For this exercise I calculated the effective electron mass and minimum direct gap of 6 crystals that contain oxygen with PBE, running GPAW, and collected the results in the table below. The crystal structures come from an earlier relaxation with r2SCAN. Unlike the other columns, the mean atomic mass needs no calculation beyond the formula.

| crystal | electron mass (mₑ) | mean atomic mass (u) | minimum direct gap (eV) |
|---|---|---|---|
| Tl3AsO3 (R3m) | 0.6 | 105.15 | 1.949 |
| Ba3SrSn2O8 (Amm2) | 0.4 | 61.79 | 2.807 |
| HfZnO3 (R3c) | 0.4 | 58.37 | 3.629 |
| LuAgO2 (R-3m) | 0.5 | 78.71 | 2.923 |
| ZrAl2PbO6 (P4/mmm) | 0.7 | 44.84 | 2.664 |
| MgZrAl2O6 (P4/mmm) | 0.7 | 26.55 | 2.671 |

On the whole, minimum direct gap falls as effective electron mass rises in this table, though not in every case. Among the exceptions I count MgZrAl2O6 and Tl3AsO3. Here the crystal with the larger effective electron mass, MgZrAl2O6 (0.7 mₑ against 0.6 mₑ), has the larger minimum direct gap (2.671 eV against 1.949 eV).